Below are 8 films with (10-10) faces with their density of states near the Fermi level and net spin moment per atom, as calculated using the unnamed code with HSE06. The crystal structures had been relaxed with PBEsol before these calculations.

| crystal | crystal structure | film | DOS within 0.2 eV of the Fermi level (states/eV per atom) | net moment per atom (μB) |
|---|---|---|---|---|
| Mn2ZnO6(10-10) | P-31m | 12.4 Å | 0.1 | 0.444 |
| NaCr2Ag3O4(10-10) | – | 10 Å, Na at the surface | 0.1 | 0.571 |
| CrAg2O2(10-10) | – | 10 Å, Ag at the surface | 0.1 | 0.564 |
| Cr2Ag3AuO4(10-10) | – | 10 Å, Au at the surface | 0.1 | 0.544 |
| Cr2CuAg3O4(10-10) | – | 10 Å, Cu at the surface | 0.1 | 0.570 |
| Ba2TiMnSe6(10-10) | P-3m1 | 6.0 Å | 0.2 | 0.300 |
| InNi3(10-10) | P6_3/mmc | 9.1 Å | 0.3 | 0.472 |
| MnInCu4(10-10) | P6_3mc | 12.7 Å | 0.3 | 0.730 |

The largest net spin moment per atom in the table belongs to MnInCu4(10-10) (0.730 μB), the smallest to Ba2TiMnSe6(10-10) (0.300 μB). Sorting by net spin moment per atom does not bring the densities of states near the Fermi level into any recognisable pattern.